**Band gap and net spin moment per atom of crystals that contain gadolinium**

Each row is one of 6 crystals that contain gadolinium, with its band gap and net spin moment per atom as calculated with HISS in the unnamed plane-wave code.

```
crystal,structure,band gap (eV),net moment per atom (μB)
GdScO3,Pnma,7.08,1.400
Gd2O3,P-3m1,6.07,2.800
Gd4BiSbC4,P4/mmm,0.00,2.802
GdGaO3,C2/m,5.74,1.400
GdYSc2O6,Pmn2_1,7.20,0.700
Gd4BiSbO4,P4/mmm,0.00,2.800
```

- A pair worth pointing out is Gd2O3 and Gd4BiSbC4, whose net spin moment per atom is nearly equal at 2.800 μB and 2.802 μB while their band gap clearly isn't, at 6.07 eV and 0.00 eV.
- Broadly, crystals with a larger net spin moment per atom have a smaller band gap, though not every pair follows this.
- Not every pair fits. With 2.800 μB, Gd2O3 has a larger net spin moment per atom than GdGaO3 (1.400 μB), and still its band gap of 6.07 eV is larger than that of GdGaO3, 5.74 eV.

Calculations like these do not tell us whether every one of these crystals can actually be made, and some exist only on paper.